# Films that contain selenium: electron affinity, mean nearest-neighbour distance and band gap

Here we look at 6 films that contain selenium. For each one, rev-vdW-DF2 calculations in CP2K gave the electron affinity, mean nearest-neighbour distance and band gap shown in the table.

| crystal | crystal structure | film | electron affinity (eV) | mean nearest-neighbour distance (Å) | band gap (eV) |
|---|---|---|---|---|---|
| Ru2Te3Se(010) | – | 13 Å, Se at the surface | 4.910 | 2.5912 | 0.2 |
| PdTeSe(11-20) | P3m1 | 3.9 Å | 4.352 | 2.5689 | 0.3 |
| SnSe(001) | – | 12 Å, Se at the surface | 3.688 | 2.8106 | 0.6 |
| Sn2SeS(001) | – | 12 Å, S at the surface | 3.542 | 2.6987 | 0.8 |
| GeSnTeSe(11-20) | R3m | 4.2 Å | 3.879 | 2.7352 | 1.0 |
| Pb2SeS(11-20) | R-3m | 8.6 Å | 3.475 | 2.8127 | 1.2 |

Where the electron affinity is larger, the mean nearest-neighbour distance is usually smaller. An exception is Ru2Te3Se(010): its electron affinity is larger than that of PdTeSe(11-20) (4.910 eV against 4.352 eV), yet its mean nearest-neighbour distance is larger (2.5912 Å against 2.5689 Å). Start with the extremes: the mean nearest-neighbour distance is largest for Pb2SeS(11-20), at 2.8127 Å, and smallest for PdTeSe(11-20), at 2.5689 Å.